For 9 crystals that contain aluminium, I calculated the effective hole mass, band gap and effective electron mass with rev-vdW-DF2 in VASP. The results are in the table below. All structures had first been relaxed with r2SCAN, and the calculations were made on those.

| crystal | hole mass (mₑ) | band gap (eV) | electron mass (mₑ) |
|---|---|---|---|
| Lu2ScAlO6 (C2/m) | 1.23 | 3.9 | 0.570 |
| Al2BP3 (P3m1) | 0.34 | 1.1 | 0.351 |
| Cs2AlGaS4 (C2) | 2.07 | 3.1 | 0.346 |
| CsAlS2 (C2/c) | 1.91 | 3.3 | 0.322 |
| AlGa3InN5 (R3m) | 0.50 | 0.8 | 0.147 |
| Al2CuAsSe2 (I-4m2) | 0.33 | 0.7 | 0.140 |
| AlGa3InP5 (R3m) | 0.28 | 1.0 | 0.115 |
| AlIn3P4 (Pm) | 0.22 | 1.0 | 0.096 |
| AlIn3N4 (Pm) | 0.17 | 0.4 | 0.070 |

The effective electron mass ranges from 0.070 mₑ for AlIn3N4 to 0.570 mₑ for Lu2ScAlO6. Crystals with a larger effective hole mass tend, on the whole, to have a larger effective electron mass as well. For Cs2AlGaS4 and Lu2ScAlO6 the tendency is reversed. The effective hole mass is 2.07 mₑ for Cs2AlGaS4 and 1.23 mₑ for Lu2ScAlO6, while the effective electron mass is 0.346 mₑ and 0.570 mₑ, so that the effective electron mass of Cs2AlGaS4 is smaller despite its larger effective hole mass. The mean effective electron mass is 0.107 mₑ for the 4 crystals that contain indium, against 0.346 mₑ for the rest. It is worth keeping in mind that not all of these crystals are necessarily possible to make. Calculations like these cannot tell, and some exist only on paper.